### Computed density, elastic constant C33, maximum zone-centre phonon frequency without LO shift and Debye temperature of crystals of space group P4mm

For 9 crystals of space group P4mm, the table reports density, elastic constant C33, maximum zone-centre phonon frequency without LO shift and Debye temperature. All entries come from PET-OMat-S calculations run in UPET.

| crystal | density (g/cm³) | C33 (GPa) | max. phonon at Γ, no LO shift (cm⁻¹) | elastic Debye temperature (K) |
|---|---|---|---|---|
| MnFe2Ni8Pt | 9.97 | 207 | 276.1 | 447 |
| AlGaNiRu | 8.17 | 281 | 332.7 | 447 |
| MnZnAlCu | 6.64 | 133 | 319.3 | 411 |
| TiAlCoIr | 9.98 | 232 | 385.2 | 387 |
| Fe2Co3Pd3 | 9.78 | 193 | 241.9 | 381 |
| Al3Ni3CuPt | 8.60 | 187 | 343.6 | 377 |
| NbReW2 | 16.40 | 460 | 243.6 | 367 |
| NbCuRhRu | 10.26 | 346 | 219.6 | 361 |
| Al3NiPtIr | 10.79 | 215 | 377.5 | 353 |

Elastic constant C33 and density tend to rise together here: where the elastic constant C33 is higher, the density is usually higher too. Consider AlGaNiRu and MnFe2Ni8Pt. Although the elastic constant C33 of AlGaNiRu is higher (281 GPa against 207 GPa), its density is lower: 8.17 g/cm³ against 9.97 g/cm³.

Crystals that contain aluminium, 5 in all, reach a mean elastic constant C33 of 210 GPa. The remaining ones come to 302 GPa. Among all entries, NbReW2 shows the highest elastic constant C33 (460 GPa) and MnZnAlCu the lowest (133 GPa).